## Calculated elastic constant C33, Debye temperature and volume per atom of crystals of space group I-4m2

The elastic constant C33, Debye temperature and volume per atom shown here for 12 crystals of space group I-4m2 come from r2SCAN calculations run in the unnamed code.

| crystal | C33 (GPa) | elastic Debye temperature (K) | volume per atom (Å³) |
|---|---|---|---|
| ZrHf2TiN4 | 571 | 604.07 | 11.3 |
| AlCuRu2 | 275 | 384.83 | 13.1 |
| In3Sb2P | 67 | 221.06 | 31.9 |
| TiMoC | 262 | 550.48 | 12.9 |
| ZrHf2TaN4 | 636 | 524.76 | 11.4 |
| SrNiWAs2 | 99 | 217.42 | 20.2 |
| Zn5Se2S3 | 99 | 323.75 | 20.8 |
| In5As2P3 | 92 | 278.93 | 26.8 |
| Mg2Cd3S5 | 72 | 257.72 | 24.3 |
| LiIn2BiSe2 | 35 | 177.15 | 30.1 |
| VWC | 243 | 476.47 | 11.8 |
| TiAl2Ag | 166 | 419.80 | 16.2 |

On the whole, a larger volume per atom goes along with a lower Debye temperature in this table. In5As2P3 and SrNiWAs2 go against the trend. With 26.8 Å³ against 20.2 Å³, In5As2P3 has the larger volume per atom, yet its Debye temperature of 278.93 K is higher than the 217.42 K of SrNiWAs2. ZrHf2TiN4 comes out on top for Debye temperature with 604.07 K, while LiIn2BiSe2 sits at the bottom with 177.15 K.